# Crystals of space group P2_1/c: calculated effective electron mass and lattice parameter a

For this part of the work we calculated the effective electron mass and lattice parameter a of 10 crystals of space group P2_1/c, using PBEsol as implemented in CP2K, and the results are collected in the table below.

| crystal | electron mass (mₑ) | a (Å) |
|---|---|---|
| ScTaO4 | 0.63 | 5.68 |
| KSb | 0.38 | 7.19 |
| WO3 | 0.47 | 5.33 |
| GeSnO4 | 0.15 | 5.53 |
| LaCuS2 | 0.39 | 6.47 |
| YTaO4 | 0.62 | 5.80 |
| ZrGeO4 | 0.48 | 5.56 |
| HfGeO4 | 0.41 | 5.53 |
| TiGeO4 | 1.12 | 5.42 |
| SiGeO4 | 0.33 | 5.14 |

Knowing the effective electron mass of a crystal in this table tells us little about its lattice parameter a.